For this exercise we take 19 crystals of three elements and tabulate their Fermi velocity and elastic constant C11, values that were calculated with r2SCAN using the unnamed plane-wave code.

```
crystal  structure  mean Fermi velocity (×10⁵ m/s)  C11 (GPa)
CoRuMo2     P4/mmm                            4.84     519.45
PtRhIr2     I4/mmm                            4.55     515.67
ZrTiN2      P4/mmm                            7.39     493.02
AgIr2W      P4/mmm                            5.53     432.25
NbVC          P3m1                            2.62     428.05
IrWGe2     Heusler                            5.11     384.42
Al2FeRh    Heusler                            5.24     360.40
LiCo2Si    Heusler                            5.39     354.81
NbVMo         I4mm                            4.40     327.02
RuWGe2     Heusler                            3.63     323.23
ZrNbMo2    Heusler                            5.43     285.05
ZrVC2        P-6m2                            4.15     260.88
TiAgPt2      P-6m2                            4.67     238.46
PdPtGe       I-4m2                           10.01     219.70
LiSc2Rh    Heusler                            4.13     145.86
Sc2AlCo     P4/mmm                            4.25     139.11
PdSiGe       I-4m2                            7.65     137.15
MnGaNi2    Heusler                            4.15     118.89
KTiS2        P-3m1                            2.62     107.42
```

In this set of crystals, knowing the elastic constant C11 tells us little about the Fermi velocity.